With TASK in GPAW, the band gaps were calculated for 10 crystals of 5 elements. The table collects the results. For the crystal structures, a prior relaxation with PBE was used. No calculation is needed for the mean atomic mass, which follows from the formula alone.

```
crystal,structure,band gap (eV),mean atomic mass (u)
Ga4Tl4Te6SeS,Amm2,1.5,123.3
ScBiSb2Te4Se2,Pm,1.2,116.6
Sc2BiSbTe4Se2,Pm,0.9,108.9
ZnBe2Cd4HgSe8,Cm,1.8,85.3
AlGaIn2As2P2,Pm,1.5,67.3
Mg2Zn2TeSe2S,P-42_1m,3.4,62.1
Mg2Zn2TeSe2S,Fmm2,3.3,62.1
CaZrHfPbO6,F-43m,4.4,61.3
CaZrTiPbO6,F-43m,3.4,48.2
BaSrZrTiO6,Pmm2,3.4,46.0
```

Sorting by mean atomic mass brings out a trend: the band gap is mostly smaller where the mean atomic mass is higher, even if not in every case. Against this tendency, Ga4Tl4Te6SeS has a higher mean atomic mass than Sc2BiSbTe4Se2 (123.3 u against 108.9 u) but a larger band gap (1.5 eV against 0.9 eV). CaZrHfPbO6 and BaSrZrTiO6 form a further exception. The mean atomic mass of CaZrHfPbO6, 61.3 u, is higher than the 46.0 u of BaSrZrTiO6, whereas the band gap of CaZrHfPbO6, 4.4 eV, is larger than the 3.4 eV of BaSrZrTiO6.

Some of these crystals exist only on paper. The calculations do not tell whether all of them can be made.